## Crystals of space group Amm2 that contain oxygen: band gap and volume per atom

We calculated the band gap and volume per atom of 8 crystals of space group Amm2 that contain oxygen. The method was PBEsol, and the program was GPAW 26.7.0.

| crystal | band gap (eV) | volume per atom (Å³) |
|---|---|---|
| ZrHf2SiO8 | 3.418 | 10.653 |
| SnPbO3 | 1.222 | 13.712 |
| TiSnO3 | 1.158 | 12.422 |
| TlSn2SbO6 | 0.871 | 13.705 |
| CoAgO4 | 0.000 | 10.415 |
| KInCu2O4 | 0.000 | 12.819 |
| Hf2NbSnO8 | 0.000 | 11.132 |
| NbWO5 | 0.000 | 13.367 |

The data give no sign of a systematic connection between band gap and volume per atom. The volume per atom of SnPbO3 is the largest in this set, at 13.712 Å³. At the other end, CoAgO4 has a volume per atom of 10.415 Å³.